Calculations with PET-OMat-S in UPET supply the minimum optical phonon frequency and volume per atom of the 12 crystals of space group R-3m shown below.

| crystal | min. optical phonon at Γ (cm⁻¹) | volume per atom (Å³) |
|---|---|---|
| KLaO2 | 83 | 19.0 |
| IrRuSi4 | 73 | 15.5 |
| TaB2 | 145 | 9.8 |
| Mg3Hg2O5 | -85 | 11.7 |
| MnPdO2 | -203 | 12.3 |
| Sc3N2 | 135 | 14.4 |
| TiAl2Co | 90 | 14.5 |
| La2Mg17 | 62 | 24.8 |
| Ge5SnN8 | 121 | 10.8 |
| Si3Ge3N8 | 144 | 9.3 |
| Sn5TeSe2S2 | -49 | 27.5 |
| InBN2 | -538 | 9.1 |

The values of the minimum optical phonon frequency and those of the volume per atom vary independently of one another, as far as this table shows. The volume per atom ranges from 9.1 Å³ for InBN2 to 27.5 Å³ for Sn5TeSe2S2. Averaged over the 4 crystals that contain nitrogen, the volume per atom amounts to 10.9 Å³. For the others, the average is 16.9 Å³. Where a phonon frequency in the table carries a negative sign, the frequency is in fact imaginary. The structure is then unstable in the form considered.